Antimony-doped crystals, density of states near the Fermi level and substitution energy

The numbers in this table are calculated, not measured: density of states near the Fermi level and substitution energy for 11 antimony-doped crystals, from PBE+D3(BJ) runs in VASP 6.6.1.

```json
[
  {"crystal": "Hf2TeSe3", "crystal structure": "P3m1", "defect": "Sb-doped, cell of 24 atoms", "DOS within 0.4 eV of the Fermi level (states/eV per atom)": 0.261, "substitution energy (eV)": 2.4},
  {"crystal": "HfTeSe", "crystal structure": "P3m1", "defect": "Sb-doped, cell of 27 atoms", "DOS within 0.4 eV of the Fermi level (states/eV per atom)": 0.269, "substitution energy (eV)": 2.1},
  {"crystal": "NbSnSe2S2", "crystal structure": "P3m1", "defect": "Sb-doped, cell of 24 atoms", "DOS within 0.4 eV of the Fermi level (states/eV per atom)": 0.352, "substitution energy (eV)": 1.8},
  {"crystal": "VMoSeS3", "crystal structure": "P3m1", "defect": "Sb-doped, cell of 24 atoms", "DOS within 0.4 eV of the Fermi level (states/eV per atom)": 0.506, "substitution energy (eV)": 1.8},
  {"crystal": "TiTe2", "crystal structure": "CdI2 type", "defect": "Sb-doped, cell of 27 atoms", "DOS within 0.4 eV of the Fermi level (states/eV per atom)": 0.505, "substitution energy (eV)": 1.0},
  {"crystal": "Ti4Te3Se3S2", "crystal structure": "P3m1", "defect": "Sb-doped, cell of 36 atoms", "DOS within 0.4 eV of the Fermi level (states/eV per atom)": 0.674, "substitution energy (eV)": 0.8},
  {"crystal": "TaMo3Te2S6", "crystal structure": "P-6m2", "defect": "Sb-doped, cell of 36 atoms", "DOS within 0.4 eV of the Fermi level (states/eV per atom)": 0.276, "substitution energy (eV)": 0.6},
  {"crystal": "ZrSnSe4", "crystal structure": "P2/m", "defect": "Sb-doped, −3% biaxial strain in the (100) plane, cell of 24 atoms", "DOS within 0.4 eV of the Fermi level (states/eV per atom)": 0.227, "substitution energy (eV)": 0.4},
  {"crystal": "AuSe", "crystal structure": "C2/m", "defect": "Sb-doped, cell of 36 atoms", "DOS within 0.4 eV of the Fermi level (states/eV per atom)": 0.241, "substitution energy (eV)": 0.2},
  {"crystal": "Sn2TeSeS2", "crystal structure": "P3m1", "defect": "Sb-doped, −0.75% biaxial strain in the (0001) plane, cell of 24 atoms", "DOS within 0.4 eV of the Fermi level (states/eV per atom)": 0.268, "substitution energy (eV)": 0.1},
  {"crystal": "Pt3TeSe5", "crystal structure": "P3m1", "defect": "Sb-doped, cell of 36 atoms", "DOS within 0.4 eV of the Fermi level (states/eV per atom)": 0.312, "substitution energy (eV)": 0.1}
]
```

We see no clear connection between substitution energy and density of states near the Fermi level for these crystals. The density of states near the Fermi level runs from 0.227 states/eV per atom for Sb-doped ZrSnSe4 up to 0.674 states/eV per atom for Sb-doped Ti4Te3Se3S2. All defects here are neutral. Their energies refer to atoms exchanged with the pure elements.